Substitution energy and maximum gap near the Fermi level of point defects in crystals that contain nitrogen

All the values in the table below come from calculations, not measurements: PBE in Quantum ESPRESSO 7.5 was used to work out the substitution energy and maximum gap near the Fermi level of 8 point defects in crystals that contain nitrogen.

```
crystal   crystal structure                      defect  substitution energy (eV)  max. gap near the Fermi level (eV)
YSc2AlN4               P2/m  Zr-doped, cell of 32 atoms                    -0.976                                0.28
Sc3GaN4                R-3m  Co-doped, cell of 32 atoms                     0.718                                0.61
ScGaInN3               P3m1  Zn-doped, cell of 24 atoms                     2.090                                1.06
YScInN3                P3m1  Hf-doped, cell of 24 atoms                    -0.045                                1.07
TaNO                 P2_1/c  Nb-doped, cell of 24 atoms                     0.507                                1.87
Si3N4                  P31c   S-doped, cell of 28 atoms                     4.927                                2.34
MgSiN2               Pna2_1  Au-doped, cell of 32 atoms                     5.191                                2.58
AlN                wurtzite   C-doped, cell of 36 atoms                     4.716                                3.23
```

The highest substitution energy in this table is that of Au-doped MgSiN2, 5.191 eV, while the lowest is that of Zr-doped YSc2AlN4, -0.976 eV. In most cases, a crystal whose maximum gap near the Fermi level is larger also has a higher substitution energy. Compare Hf-doped YScInN3 with Co-doped Sc3GaN4. Although Hf-doped YScInN3 has the larger maximum gap near the Fermi level of the two (1.07 eV and 0.61 eV), its substitution energy of -0.045 eV is lower than the 0.718 eV of Co-doped Sc3GaN4. If we pick out the 4 crystals that contain scandium, their average substitution energy is 0.447 eV. For the others, it is 3.835 eV. We treat the defects as neutral, and the energies assume that atoms are exchanged with the pure elements.